## Computed formation energy and maximum atomic spin moment of selected crystals of space group P4/mmm

Values of formation energy and maximum atomic spin moment were computed with PBEsol in SIESTA 5.4.2 for 14 crystals of space group P4/mmm. They are listed below.

```
crystal    formation energy (eV/atom)  max. spin moment of an atom (μB)
NiAg2Rh                         0.344                             0.573
Ba2NbRuO6                      -2.620                             0.702
SrTi3O6                        -2.998                             1.580
Co5NiRu2                        0.122                             1.603
MnFeCo6                         0.048                             2.525
Fe3Ni                           0.033                             2.617
Mn4FeCo3                        0.037                             2.656
Fe2PtRu                        -0.030                             2.666
ZnFeO2                         -1.017                             2.673
Fe9Pd2Pt                        0.041                             2.722
Fe6PdPt                         0.020                             2.729
Fe9CoPd2                        0.049                             2.862
Fe2NiPd                         0.073                             3.120
MnFe3Ni12                      -0.095                             3.246
```

With 3.246 μB, MnFe3Ni12 has the largest maximum atomic spin moment in the table, while NiAg2Rh has the smallest, 0.573 μB. The values show no clear connection between formation energy and maximum atomic spin moment. The mean maximum atomic spin moment is 2.782 μB for the 10 crystals that contain iron and 1.115 μB for all other crystals in the table.